Crystals that contain platinum: Debye temperature and mean nearest-neighbour distance

Using PBE in VASP, we calculated the Debye temperature and mean nearest-neighbour distance of 6 crystals that contain platinum, and the results are listed below.

| crystal | structure | elastic Debye temperature (K) | mean nearest-neighbour distance (Å) |
|---|---|---|---|
| Al3CuPt | P3m1 | 414 | 2.49 |
| Sr3CaPtO6 | R-3c | 406 | 2.23 |
| NiPtW2 | Pmmm | 321 | 2.63 |
| ScPt3 | Cu3Au type | 316 | 2.83 |
| AlAgPtIr | P4mm | 265 | 2.68 |
| ZnPtSn2 | P-3m1 | 179 | 2.70 |

A higher Debye temperature mostly comes with a smaller mean nearest-neighbour distance in this table, though not in every case. Counterexample: Al3CuPt, Debye temperature 414 K, mean nearest-neighbour distance 2.49 Å, against Sr3CaPtO6, Debye temperature 406 K, mean nearest-neighbour distance 2.23 Å. The Debye temperature is higher for Al3CuPt, the mean nearest-neighbour distance larger. For Debye temperature, the extremes are Al3CuPt (414 K), with the highest value, and ZnPtSn2 (179 K), with the lowest value.